**Estimated Vickers hardness and density for a set of crystals that contain arsenic**

The table below lists the estimated Vickers hardness and density of 12 crystals that contain arsenic, all calculated at the PET-OMat-S level with UPET.

```
crystal             estimated Vickers hardness (GPa)  density (g/cm³)
Al2Ga2AsP3 (Fmm2)                                6.9             3.48
Al3AsP2 (Imm2)                                   6.6             2.78
Al3AsPN (P3m1)                                   5.7             3.10
Al2Ga3SbAs4 (R3m)                                5.5             4.57
Al4In2As3P3 (P3m1)                               5.2             3.78
AlGaSbAs (Pmm2)                                  5.0             4.54
Al3Sb2As (Cm)                                    4.7             3.97
InAs (Pa-3)                                      3.7             5.84
In8Sb3As5 (Pmm2)                                 3.2             5.35
Al2In3Sb4As (R3m)                                3.2             4.90
In6Sb5As (Cm)                                    2.8             5.37
In6Sb5As (P-4m2)                                 2.7             5.38
```

The extremes of density are found in InAs (5.84 g/cm³) and Al3AsP2 (2.78 g/cm³). In most cases, the crystal with the higher density of a given pair is the one with the lower estimated Vickers hardness. Compare Al2Ga3SbAs4 with Al3Sb2As. With 4.57 g/cm³ against 3.97 g/cm³, Al2Ga3SbAs4 has a higher density, yet its estimated Vickers hardness of 5.5 GPa is higher than the 4.7 GPa of Al3Sb2As. Averaged over the 4 crystals that contain phosphorus, the density is 3.29 g/cm³, compared with 4.99 g/cm³ for the others.